We ran PBEsol+D3(BJ) in SIESTA on 7 sheets that contain bismuth. What came out is the mean nearest-neighbour distance, energy above the bulk and band gap you see in the table.

```
crystal             form  mean nearest-neighbour distance (Å)  energy above the bulk (J/m²)  band gap (eV)
BiSbTe2Se       3 layers                               2.9740                          0.91            0.3
Bi2Te3      single layer                               3.0762                          0.82            1.2
Bi3SbTe6    single layer                               3.0419                          0.81            1.0
BiSbTe3         2 layers                               3.0470                          0.80            0.5
Bi2Se3      single layer                               2.8927                          0.76            1.0
BiSbSe3         2 layers                               2.8633                          0.71            0.4
LiBiBr2Cl2      5 layers                               2.6519                          0.39            2.5
```

Now compare the energy above the bulk with the mean nearest-neighbour distance. A higher energy above the bulk mostly comes with a larger mean nearest-neighbour distance. The trend isn't perfect. Compare BiSbTe2Se with BiSbTe3. Energy above the bulk: 0.91 J/m² and 0.80 J/m². Mean nearest-neighbour distance: 2.9740 Å and 3.0470 Å. So BiSbTe2Se has the higher energy above the bulk, but its mean nearest-neighbour distance is smaller.

The energy above the bulk runs from 0.39 J/m² for LiBiBr2Cl2 up to 0.91 J/m² for BiSbTe2Se. There are 4 crystals here that contain tellurium. On average their energy above the bulk is 0.83 J/m², against 0.62 J/m² for the remaining ones.